**Calculated surface energy, mean nearest-neighbour distance and density of states near the Fermi level for films that contain silicon**

Below you will find 9 films that contain silicon, each with its surface energy, mean nearest-neighbour distance and density of states near the Fermi level as calculated in the unnamed code with PBEsol.

| crystal | crystal structure | film | surface energy (J/m²) | mean nearest-neighbour distance (Å) | DOS within 0.2 eV of the Fermi level (states/eV per atom) |
|---|---|---|---|---|---|
| Ni3Si(311) | Cu3Au type | 5.2 Å | 2.6 | 2.308 | 0.88 |
| Hf2TaSi2(100) | P4/mbm | 10.2 Å | 2.9 | 2.567 | 0.75 |
| ZrTiSi2(100) | P2_1/m | 5.1 Å | 2.0 | 2.578 | 0.68 |
| TiNiSi(100) | Pnma | 9.1 Å | 3.0 | 2.354 | 0.65 |
| CoAuSi2(100) | Pmn2_1 | 5.2 Å | 1.6 | 2.259 | 0.48 |
| CoNiSiGe(010) | P2_1/m | 9.7 Å | 2.0 | 2.252 | 0.46 |
| NiPtSiGe(010) | P2_1/m | 3.5 Å | 1.3 | 2.270 | 0.40 |
| NiPdSi2(100) | Pmn2_1 | 10.2 Å | 1.8 | 2.296 | 0.38 |
| Pd2SiGe(010) | Pmc2_1 | 18.5 Å | 1.8 | 2.440 | 0.37 |

- Of the crystals in the table, TiNiSi(100) has the highest surface energy (3.0 J/m²) and NiPtSiGe(010) the lowest surface energy (1.3 J/m²).
- There is a tendency for a higher surface energy to go with a higher density of states near the Fermi level. It is a tendency, not a strict rule.
- The tendency does not hold for TiNiSi(100) and Ni3Si(311). Although TiNiSi(100) has a higher surface energy (3.0 J/m² against 2.6 J/m²), its density of states near the Fermi level (0.65 states/eV per atom) is lower than that of Ni3Si(311) (0.88 states/eV per atom).